### Results for crystals that contain cadmium: Young's modulus and elastic constant C12

For 14 crystals that contain cadmium, the Young's modulus and elastic constant C12 were calculated with PBE in Quantum ESPRESSO. The results are given below. Mean atomic masses are taken from the chemical formulas, not from the calculations.

| crystal | mean atomic mass (u) | Young's modulus (GPa) | C12 (GPa) |
|---|---|---|---|
| Cs2CdCl2F2 (I4/mmm) | 69.6 | 19.6 | 5.62 |
| ZnCd2Te3 (P3m1) | 112.2 | 40.3 | 28.54 |
| CdTe (rock salt) | 120.0 | 49.7 | 28.78 |
| CdTe (zinc blende) | 120.0 | 35.6 | 29.99 |
| Cd2TeSe (P3m1) | 107.8 | 36.1 | 32.18 |
| CdSe (wurtzite) | 95.7 | 39.5 | 37.40 |
| ZnCdSeS (P3m1) | 72.2 | 53.4 | 38.50 |
| MgCdSeS (P3m1) | 61.9 | 44.4 | 39.98 |
| Al2CdTe4 (spinel) | 96.7 | 48.8 | 40.92 |
| LiCdPO4 (I-4) | 30.6 | 56.6 | 42.19 |
| ZrCd3 (Cu3Au type) | 107.1 | 83.5 | 66.80 |
| MgCdAg2 (Heusler) | 88.1 | 57.6 | 68.41 |
| Al6Cd4SO12 (I-43m) | 36.3 | 90.1 | 78.24 |
| CdAs2O6 (P-31m) | 39.8 | 147.2 | 126.15 |

CdAs2O6 shows the highest Young's modulus in the table (147.2 GPa). The lowest Young's modulus belongs to Cs2CdCl2F2 (19.6 GPa). The Young's modulus mostly increases along with the elastic constant C12, with some exceptions. CdSe is an exception to this: its elastic constant C12 is higher than that of CdTe (rock salt) (37.40 GPa against 28.78 GPa), yet its Young's modulus is lower (39.5 GPa against 49.7 GPa).